## A table of density, minimum direct gap and effective electron mass for crystals of space group P3m1

The following table collects density, minimum direct gap and effective electron mass for 16 crystals of space group P3m1. These are calculated values, obtained with PBEsol using the unnamed plane-wave code.

| crystal | density (g/cm³) | minimum direct gap (eV) | electron mass (mₑ) |
|---|---|---|---|
| LaAl3O6 | 4.5 | 2.5 | 1.52 |
| LaSc3O6 | 5.1 | 3.6 | 1.24 |
| Ti2SiPbO8 | 2.6 | 1.6 | 0.77 |
| ZrSiGe2O8 | 2.5 | 3.2 | 0.52 |
| SiGe2SnO8 | 2.7 | 2.7 | 0.40 |
| Al5InP6 | 2.8 | 1.6 | 0.40 |
| Al6SbAs5 | 3.8 | 0.8 | 0.32 |
| MgGePN | 3.5 | 1.8 | 0.32 |
| AgGaS2 | 5.5 | 1.1 | 0.29 |
| MgZnAsF | 3.8 | 1.1 | 0.22 |
| ScGa5N6 | 5.6 | 2.0 | 0.20 |
| Zn2BeSe2S | 4.7 | 1.9 | 0.16 |
| MgZn5Te5S | 5.2 | 0.6 | 0.15 |
| YInAsN | 5.4 | 0.8 | 0.14 |
| Zn6Se5S | 5.2 | 1.3 | 0.11 |
| SnC | 6.8 | 0.8 | 0.09 |

The minimum direct gap ranges from 0.6 eV for MgZn5Te5S to 3.6 eV for LaSc3O6. Crystals with a larger effective electron mass tend to have a larger minimum direct gap as well.

Al6SbAs5 and Zn2BeSe2S are one example that goes against this tendency. Al6SbAs5 has the larger effective electron mass (0.32 mₑ against 0.16 mₑ), but its minimum direct gap is smaller: 0.8 eV against 1.9 eV. On average, the minimum direct gap is 2.7 eV for the 5 crystals that contain oxygen and 1.3 eV for the rest.